For 8 crystals of space group Cm, we calculated the volume per atom, minimum direct gap, effective hole mass and formation energy with PBEsol in VASP, and the results are gathered in the table below.

```
crystal,volume per atom (Å³),minimum direct gap (eV),hole mass (mₑ),formation energy (eV/atom)
AlGa2In3P6,22.741,0.9,0.2,-0.30
Mg5Zn3Se4S4,22.898,1.8,0.5,-1.07
Sc4Ga3N7,10.541,1.5,0.5,-1.22
Al4Ga3InN8,11.381,2.1,0.8,-0.96
Al12BiSb4AsP6,24.252,0.5,0.2,-0.27
Zr2HfSi2GeN8,11.724,0.9,1.0,-1.03
Cd5SeS4,25.456,0.8,0.2,-0.60
Al3In2Sb2As3,27.439,0.6,0.1,-0.21
```

Crystals with a larger volume per atom mostly have a smaller effective hole mass, although this is a tendency rather than a strict rule. Compare Zr2HfSi2GeN8 with Sc4Ga3N7. Although the volume per atom of Zr2HfSi2GeN8 (11.724 Å³) is larger than that of Sc4Ga3N7 (10.541 Å³), the effective hole mass of Zr2HfSi2GeN8 (1.0 mₑ) is larger than that of Sc4Ga3N7 (0.5 mₑ).